## Distance to the site's neighbours and substitution energy for a set of point defects in crystals that contain calcium

The following table gathers calculated distance to the site's neighbours and substitution energy for 14 point defects in crystals that contain calcium. The calculations were performed in UPET 0.3.1 at the PET-MAD-S 1.6 level.

| crystal | crystal structure | defect | mean distance to neighbours (Å) | substitution energy (eV) |
|---|---|---|---|---|
| Ca2Mg3In | R-3m | Cd-doped, cell of 24 atoms | 3.0421 | -0.386 |
| CaSi | Cmcm | Ge-doped, cell of 32 atoms | 2.5186 | -0.291 |
| CaAl2 | cubic Laves | Ge-doped, cell of 24 atoms | 2.8845 | -0.268 |
| CaHgBi | half-Heusler | Cd-doped, cell of 24 atoms | 3.1190 | 0.119 |
| CaHgGeSb2 | P-6m2 | Sc-doped, cell of 30 atoms | 3.4952 | 0.359 |
| CaLi2 | cubic Laves | La-doped, cell of 24 atoms | 3.6613 | 0.423 |
| CaMg7Si4 | P-43m | Al-doped, cell of 24 atoms | 2.6643 | 0.820 |
| BaCaNb2O6 | P4mm | Na-doped, cell of 40 atoms | 2.6598 | 0.953 |
| CaAl2Ni3 | P6/mmm | Ba-doped, cell of 36 atoms | 3.2577 | 1.176 |
| Ca2LiTl | Heusler | Mg-doped, cell of 32 atoms | 3.4076 | 1.348 |
| Ca4In4SbAs3 | R3m | Si-doped, cell of 48 atoms | 2.9693 | 1.349 |
| CaCuO2 | P4/mmm | Te-doped, cell of 32 atoms | 2.0120 | 1.392 |
| CaCuP | P6_3/mmc | Pb-doped, cell of 24 atoms | 2.6415 | 2.532 |
| Na4CaCS | P-6m2 | As-doped, cell of 28 atoms | 2.9021 | 2.684 |

Knowing the distance to the site's neighbours of a crystal in this set would tell one little about its substitution energy. At 3.6613 Å, the distance to the site's neighbours of La-doped CaLi2 is the largest in the table, whereas that of Te-doped CaCuO2, at 2.0120 Å, is the smallest. Although the distance to the site's neighbours of Na-doped BaCaNb2O6, 2.6598 Å, is close to that of Pb-doped CaCuP, 2.6415 Å, their substitution energies differ markedly, at 0.953 eV and 2.532 eV. All defects considered are neutral. Their energies are taken with respect to exchange of atoms with the pure elements.